The table below lists the degree of spin polarisation near the Fermi level and formation energy of 14 crystals that contain gold, calculated with PBE in VASP.

| crystal | degree of spin polarisation (%) | formation energy (eV/atom) |
|---|---|---|
| CuAuO2 (R-3m) | 11.2 | −0.05 |
| FeAuSi2 (Pmn2_1) | 41.4 | −0.10 |
| Fe2CuAuP2 (P-4m2) | 42.4 | 0.16 |
| Mn2NiAuBi2 (R3m) | 46.1 | 0.09 |
| FeAu4 (R-3m) | 51.6 | 0.08 |
| Fe2CoAu (Pmmm) | 51.8 | 0.08 |
| InCoAu2Sn (P3m1) | 55.3 | 0.11 |
| NdNiAuSi3 (P-6m2) | 55.5 | −0.38 |
| CoCuAu2Pd2 (Pm) | 58.4 | 0.06 |
| In2Co2AgAu (P-6m2) | 61.2 | 0.26 |
| Fe2Co3Au3 (Pmmm) | 65.4 | 0.14 |
| CoCuAuPt (Pmm2) | 70.0 | 0.00 |
| Fe2Ni3Au3 (P-4m2) | 75.2 | 0.09 |
| Cs2MnAuCl6 (P-3m1) | 82.2 | −1.22 |

The upper end of the formation energy range was 0.26 eV/atom, for In2Co2AgAu. The lower end was −1.22 eV/atom, for Cs2MnAuCl6. The data showed no consistent trend between the formation energy and the degree of spin polarisation near the Fermi level.